Computed elastic constant C44, Debye temperature, mean nearest-neighbour distance and longitudinal speed of sound of crystals of space group P-62m

This table covers 9 crystals of space group P-62m. Their elastic constant C44, Debye temperature, mean nearest-neighbour distance and longitudinal speed of sound were obtained from calculations with PBEsol in the unnamed plane-wave code.

| crystal | C44 (GPa) | elastic Debye temperature (K) | mean nearest-neighbour distance (Å) | longitudinal speed of sound (km/s) |
|---|---|---|---|---|
| Ta2VN3 | 193.55 | 598.0 | 1.9917 | 6.99 |
| Fe6Si2B | 148.89 | 570.3 | 2.2331 | 7.05 |
| ScNiGe | 92.66 | 457.9 | 2.5426 | 6.03 |
| TaPdSi | 131.61 | 404.5 | 2.4911 | 5.54 |
| Zr6ZnSb2 | 76.32 | 353.5 | 2.8363 | 5.27 |
| YAgGe | 70.63 | 338.9 | 2.7788 | 4.81 |
| Pt5Mo | 43.22 | 268.7 | 2.7436 | 4.49 |
| YMgAg | 21.85 | 210.3 | 2.8958 | 3.82 |
| Cd6SeS5 | 7.22 | 194.2 | 2.6931 | 4.02 |

Crystals with a higher longitudinal speed of sound generally have a smaller mean nearest-neighbour distance. One departure from the trend concerns Zr6ZnSb2 and Cd6SeS5. The longitudinal speed of sound is 5.27 km/s for Zr6ZnSb2 and 4.02 km/s for Cd6SeS5, while the mean nearest-neighbour distance is 2.8363 Å and 2.6931 Å respectively, so the mean nearest-neighbour distance of Zr6ZnSb2 is larger. The mean nearest-neighbour distance is largest for YMgAg, with 2.8958 Å, and smallest for Ta2VN3, with 1.9917 Å.